Below are the maximum shift of a host atom and defect formation energy of 17 point defects in crystals that contain hafnium. All values come from PET-MAD-S 1.6 calculations run in UPET.

| crystal | crystal structure | defect | max. shift of a host atom (Å) | defect formation energy (eV) |
|---|---|---|---|---|
| Hf2CS | R-3m | S vacancy, cell of 27 atoms | 0.046 | 4.1 |
| Hf2NbMoN4 | P-6m2 | Mo-on-Hf antisite, cell of 32 atoms | 0.055 | 2.8 |
| Hf2NbC3 | I4/mmm | Hf vacancy, cell of 29 atoms | 0.102 | 7.7 |
| HfTi4N5 | R-3m | Ti-on-Hf antisite, cell of 40 atoms | 0.048 | -0.3 |
| HfTiSi4 | Amm2 | Si-on-Ti antisite, cell of 30 atoms | 0.083 | 4.6 |
| ZrHf | R-3m | Zr vacancy, cell of 31 atoms | 0.018 | 2.0 |
| Hf3ZnN | Cmcm | Zn interstitial, cell of 31 atoms | 0.584 | 2.8 |
| HfTaN2 | Amm2 | N vacancy (site 2 of 2), cell of 35 atoms | 0.047 | 2.7 |
| HfTiS4 | Pc | Hf-on-Ti antisite, cell of 24 atoms | 0.080 | -1.1 |
| ZrHfPtS6 | – | Hf-on-Pt antisite, sheet, cell of 36 atoms | 0.121 | -4.8 |
| HfRh3 | Cu3Au type | Hf vacancy, cell of 31 atoms | 0.059 | 2.8 |
| HfPtSi | Pnma | Si-on-Pt antisite, cell of 24 atoms | 0.156 | 2.2 |
| Zr3HfC4 | Pm-3m | Zr-on-Hf antisite, cell of 32 atoms | 0.011 | 0.1 |
| Zr2HfTi2N5 | Cm | Ti vacancy (site 1 of 2), cell of 29 atoms | 0.143 | 2.6 |
| Zr4HfN5 | C2/m | Zr vacancy (site 2 of 2), cell of 29 atoms | 0.107 | 2.4 |
| BaHfS3 | cubic perovskite | S vacancy, cell of 39 atoms | 0.231 | 2.7 |
| HfTa2Mo2C5 | C2/m | Ta vacancy, cell of 29 atoms | 0.337 | 3.9 |

In this table there is no clear relation between the maximum shift of a host atom and the defect formation energy. If we take only the 4 crystals that contain sulfur, the mean defect formation energy is 0.2 eV. For the rest it is 2.8 eV. For the defect formation energy, the range runs from -4.8 eV for the Hf-on-Pt antisite in ZrHfPtS6 up to 7.7 eV for the Hf vacancy in Hf2NbC3.

These are neutral defects, and the energies refer to exchange of atoms with the pure elements.